A table of shortest interatomic distance, volume per atom and density for crystals with the diamond structure

Here we present shortest interatomic distance, volume per atom and density for 15 crystals with the diamond structure, all calculated with PBEsol in the unnamed code.

| crystal | shortest distance (Å) | volume per atom (Å³) | density (g/cm³) |
|---|---|---|---|
| Cr | 2.17 | 15.7 | 5.50 |
| V | 2.32 | 19.3 | 4.39 |
| Si | 2.35 | 20.1 | 2.33 |
| Ir | 2.38 | 20.9 | 15.30 |
| Ti | 2.39 | 21.2 | 3.78 |
| Re | 2.42 | 21.9 | 14.13 |
| Mo | 2.43 | 22.1 | 7.22 |
| Ge | 2.46 | 22.9 | 5.28 |
| Pd | 2.46 | 23.0 | 7.69 |
| Pt | 2.46 | 23.1 | 14.08 |
| W | 2.49 | 23.8 | 12.81 |
| Ag | 2.62 | 27.5 | 6.51 |
| Zr | 2.66 | 29.0 | 5.24 |
| Hf | 2.76 | 32.4 | 9.15 |
| Te | 3.06 | 44.0 | 4.82 |

At the two ends of the shortest interatomic distance range sit Te, with 3.06 Å, and Cr, with 2.17 Å. As a general tendency, the volume per atom is larger in crystals whose shortest interatomic distance is larger.